Crystals of space group P4/mcc compared by formation energy, lattice parameter c and density

For 11 crystals of space group P4/mcc, the table gives formation energy, lattice parameter c and density. The values come from SevenNet-l3i5 calculations that I run in SevenNet. The column with the mean atomic mass needs no calculation beyond the formula.

| crystal | formation energy (eV/atom) | mean atomic mass (u) | c (Å) | density (g/cm³) |
|---|---|---|---|---|
| La2ScAlO6 | -3.374 | 44.58 | 8.054 | 6.0 |
| Sr2HfTiO6 | -3.250 | 49.76 | 8.179 | 6.3 |
| Sr2ZrTiO6 | -3.166 | 41.03 | 8.257 | 5.1 |
| Ca2ZrTiO6 | -3.128 | 31.52 | 8.146 | 4.2 |
| Sr2TaAlO6 | -3.029 | 47.92 | 8.006 | 6.5 |
| Sr2TaGaO6 | -2.735 | 52.19 | 8.066 | 6.8 |
| Sr2ZrSnO6 | -2.732 | 48.12 | 8.418 | 5.7 |
| Sr2TiSnO6 | -2.670 | 43.78 | 8.155 | 5.6 |
| Mg2ZrTiO6 | -2.665 | 28.37 | 7.870 | 4.0 |
| ZrTiPb2O6 | -2.336 | 64.95 | 8.306 | 7.9 |
| TaS4 | -0.507 | 61.84 | 6.271 | 5.3 |

The mean atomic mass and the density mostly go together. A higher mean atomic mass usually comes with a higher density. Against this tendency, TaS4 has a higher mean atomic mass than Sr2TaAlO6 (61.84 u against 47.92 u) and yet a lower density (5.3 g/cm³ against 6.5 g/cm³). Although TaS4 has heavier atoms than Sr2TaAlO6, it is the less dense of the two. Its volume per atom is 19.3 Å³ compared with 12.3 Å³, and that outweighs the extra mass. Mg2ZrTiO6 has the lowest density, 4.0 g/cm³, and ZrTiPb2O6 the highest, 7.9 g/cm³. With one element going down a group (Mg2ZrTiO6 4.0 g/cm³, Ca2ZrTiO6 4.2 g/cm³, Sr2ZrTiO6 5.1 g/cm³), the density rises step by step.